# Crystals of space group P2/m that contain sulfur: lattice parameter b and formation energy

This table gives calculated lattice parameter b and formation energy for 10 crystals of space group P2/m that contain sulfur. The calculations used PBEsol and were run in SIESTA 5.4.2.

```
crystal     b (Å)  formation energy (eV/atom)
NaCrWS4     3.330                     −0.8079
Cr2CuS4     3.410                     −0.7083
ScAlSeS2    3.492                     −1.2449
ScGaSeS2    3.533                     −1.0448
ScInSeS2    3.691                     −1.0740
Na2LiAs3S6  3.721                     −0.5874
Na2LiSc3S6  3.747                     −1.7839
Na2LiSb3S6  3.909                     −0.7604
Na2LiBi3S6  4.029                     −0.8179
TaVS5       4.633                     −0.6934
```

The formation energy and the lattice parameter b show no clear relation in this table. NaCrWS4 and Na2LiBi3S6 are almost level in formation energy, at −0.8079 eV/atom and −0.8179 eV/atom. In lattice parameter b they are well apart, at 3.330 Å and 4.029 Å.